Below are 14 films that contain platinum with their density of states near the Fermi level and work function. All values come from PBE calculations run in SIESTA 5.4.2. All calculations start from structures relaxed with PBEsol.

| crystal | crystal structure | film | DOS within 0.2 eV of the Fermi level (states/eV per atom) | work function (eV) |
|---|---|---|---|---|
| AlCo2Pt(110) | Pmmm | 4.3 Å | 1.332 | 4.7 |
| NiPtRu2(010) | Cm | 6.6 Å | 1.666 | 4.5 |
| TiPt(001) | Pmma | 19.3 Å | 0.997 | 3.4 |
| AlPt(110) | CsCl type | 13.0 Å | 0.344 | 4.7 |
| Sc2Pt3Si2(010) | Pbam | 4.3 Å | 0.658 | 3.5 |
| Cu3Pt2(10-11) | R-3m | 6.9 Å | 0.836 | 5.0 |
| Al2CdPt(10-10) | P-3m1 | 10.7 Å | 0.369 | 3.8 |
| PtSi(100) | Pnma | 5.6 Å | 0.547 | 5.0 |
| Co3Pd2PtO6(100) | C2/m | 4.9 Å | 1.035 | 4.6 |
| NaInPtPb(110) | F-43m | 4.9 Å | 0.403 | 2.7 |
| Cu4Pt(001) | Immm | 13.0 Å | 0.380 | 4.0 |
| PdPt3Mo2(110) | Pmm2 | 4.5 Å | 0.838 | 5.0 |
| ZnPtAs2(11-20) | R3m | 6.0 Å | 0.461 | 4.9 |
| PtRhO4(010) | Cmmm | 6.4 Å | 0.657 | 6.5 |

Across the table the work function ranges from 2.7 eV for NaInPtPb(110) to 6.5 eV for PtRhO4(010). The work function varies without a clear pattern when the crystals are ordered by density of states near the Fermi level. With a density of states near the Fermi level of 0.658 states/eV per atom for Sc2Pt3Si2(010) and 0.657 states/eV per atom for PtRhO4(010), the two are close in density of states near the Fermi level, yet their work functions differ clearly: 3.5 eV against 6.5 eV.